For 11 crystals that contain silicon, the density, volume per atom and density of states near the Fermi level were calculated with HSE06 using the unnamed plane-wave code. The results are collected in the following table. The column for mean atomic mass requires no calculation of the kind described above. It is determined by the formula.

```
crystal	density (g/cm³)	volume per atom (Å³)	DOS within 0.2 eV of the Fermi level (states/eV per atom)	mean atomic mass (u)
W6Si2Ge (P-62m)	15.4	14.760	0.36	137
TaMoSi (Fmmm)	11.2	15.105	0.60	102
HfMoSi (Fmmm)	10.4	16.050	0.52	101
TiTaSi (P-62m)	9.1	15.550	0.41	86
NiPtSi2 (Pmc2_1)	9.7	13.330	0.18	77
NiPdSi2 (Pmc2_1)	7.0	13.199	0.22	55
Nb2CoNi2Si4 (P3m1)	6.1	14.353	0.29	53
V3MoSi2 (Fmm2)	6.3	13.300	0.52	51
Ti2VSi2 (P4/mbm)	4.7	14.244	0.35	41
CoSi2 (fluorite)	5.1	12.383	0.26	38
VSi2 (Fddd)	4.8	12.402	0.26	36
```

In most cases, a crystal with a higher density of states near the Fermi level also has a larger volume per atom. V3MoSi2 and Nb2CoNi2Si4 run against this tendency. V3MoSi2 has the higher density of states near the Fermi level of the two (0.52 states/eV per atom against 0.29 states/eV per atom), yet its volume per atom is smaller (13.300 Å³ against 14.353 Å³). The same departure is seen for CoSi2 relative to NiPtSi2. Although CoSi2 has the higher density of states near the Fermi level (0.26 states/eV per atom against 0.18 states/eV per atom for NiPtSi2), its volume per atom, 12.383 Å³, is smaller than that of NiPtSi2, which is 13.330 Å³. The 3 crystals that contain molybdenum have a mean density of states near the Fermi level of 0.55 states/eV per atom, the remaining ones a mean of 0.29 states/eV per atom. TaMoSi shows the highest density of states near the Fermi level, 0.60 states/eV per atom, whereas NiPtSi2 shows the lowest, 0.18 states/eV per atom.